The maximum zone-centre phonon frequency without LO shift and lattice parameter a of 10 crystals of the CsCl type are given in the table below. None of these values is measured: each was calculated with optB88-vdW in SIESTA.

| crystal | max. phonon at Γ, no LO shift (cm⁻¹) | a (Å) |
|---|---|---|
| GaCo | 194 | 2.8915 |
| TlBr | 49 | 4.0091 |
| AlCo | 324 | 2.8631 |
| AlPt | 200 | 3.1111 |
| InBr | 31 | 3.9922 |
| OsSi | 232 | 2.9815 |
| VMo | 286 | 3.0739 |
| AlNi | 260 | 2.9045 |
| HfZn | 173 | 3.2767 |
| ZnAg | 131 | 3.1697 |

Crystals whose maximum zone-centre phonon frequency without LO shift is higher mostly turn out to have a smaller lattice parameter a. VMo goes against this. Its maximum zone-centre phonon frequency without LO shift is higher than that of GaCo (286 cm⁻¹ against 194 cm⁻¹), yet its lattice parameter a is larger (3.0739 Å against 2.8915 Å).